# Crystals that contain nickel and their calculated densities of states near the Fermi level

The table lists the densities of states near the Fermi level of 10 crystals that contain nickel, as calculated with optB86b-vdW in VASP. The calculations were performed on structures previously relaxed at the PBE level. Mean atomic masses are obtained from the formulas alone and were not calculated.

| crystal | DOS within 0.2 eV of the Fermi level (states/eV per atom) | mean atomic mass (u) |
|---|---|---|
| Ni2SiGe (P2_1/m) | 0.29 | 55 |
| Ni4Si3Ge (Pm) | 0.30 | 49 |
| NiSi (P2_13) | 0.34 | 43 |
| CoNiRuSi6 (P3m1) | 0.37 | 43 |
| NiRuSiGe (P2_1/m) | 0.38 | 65 |
| Ni2Cu3AgSn2 (Amm2) | 0.46 | 82 |
| In2Ni3Sb2 (Cm) | 0.46 | 93 |
| Ni3Sn2Bi2 (Cm) | 0.51 | 119 |
| CoNiAs2 (P-3m1) | 0.69 | 67 |
| MnNi2Pt (C2/m) | 1.19 | 92 |

Where the mean atomic mass is higher, the density of states near the Fermi level is, as a rule, higher too. This tendency is not followed by Ni2SiGe and CoNiRuSi6. Although Ni2SiGe has the higher mean atomic mass (55 u against 43 u), its density of states near the Fermi level is lower (0.29 states/eV per atom against 0.37 states/eV per atom). A further exception is given by In2Ni3Sb2 and CoNiAs2. The mean atomic mass of In2Ni3Sb2 (93 u) is higher than that of CoNiAs2 (67 u), yet the density of states near the Fermi level of In2Ni3Sb2 (0.46 states/eV per atom) is lower than that of CoNiAs2 (0.69 states/eV per atom).